**Films that contain sulfur: electron affinity, band gap and ionisation energy**

Here is what I got for 11 films that contain sulfur. The table lists their electron affinity, band gap and ionisation energy, all calculated with HSE06@PBE in GPAW. Before these calculations, the geometries had already been relaxed with PBEsol.

| crystal | crystal structure | film | electron affinity (eV) | band gap (eV) | ionisation energy (eV) |
|---|---|---|---|---|---|
| LaSO(110) | Cmce | 8.0 Å | 1.21 | 2.978 | 4.18 |
| Na2S(001) | Pnma | 16.6 Å | 1.78 | 2.906 | 4.68 |
| Na2PS3(110) | C2/m | 11.1 Å | 1.73 | 3.981 | 5.71 |
| GaInTeS(100) | Pmn2_1 | 8.2 Å | 4.83 | 0.903 | 5.73 |
| CsLuS2(11-20) | P6_3/mmc | 3.9 Å | 1.74 | 4.032 | 5.77 |
| BaSeS(010) | Cc | 4.8 Å | 3.13 | 2.771 | 5.91 |
| Mg2SeS(11-20) | R-3m | 3.8 Å | 3.16 | 2.829 | 5.99 |
| BiSI(010) | Pnma | 6.2 Å | 3.86 | 2.161 | 6.02 |
| CdS(10-10) | wurtzite | 14.3 Å | 4.29 | 2.288 | 6.57 |
| MgZnS2(11-20) | R3m | 5.8 Å | 2.94 | 3.922 | 6.86 |
| LiZnPS4(100) | I-4 | 5.7 Å | 3.20 | 3.881 | 7.08 |

Of all the entries, GaInTeS(100) comes out with the largest electron affinity (4.83 eV), while the smallest electron affinity belongs to LaSO(110) (1.21 eV). The band gap and the electron affinity run against each other fairly well: a larger band gap mostly means a smaller electron affinity, with some exceptions. One case that doesn't fit is CsLuS2(11-20) compared with LaSO(110). The band gap of CsLuS2(11-20) is 4.032 eV and that of LaSO(110) is 2.978 eV, but the electron affinity of CsLuS2(11-20) (1.74 eV) is larger than the 1.21 eV of LaSO(110). Another exception is LiZnPS4(100): its band gap is larger than that of Na2S(001) (3.881 eV against 2.906 eV), yet its electron affinity is larger (3.20 eV against 1.78 eV).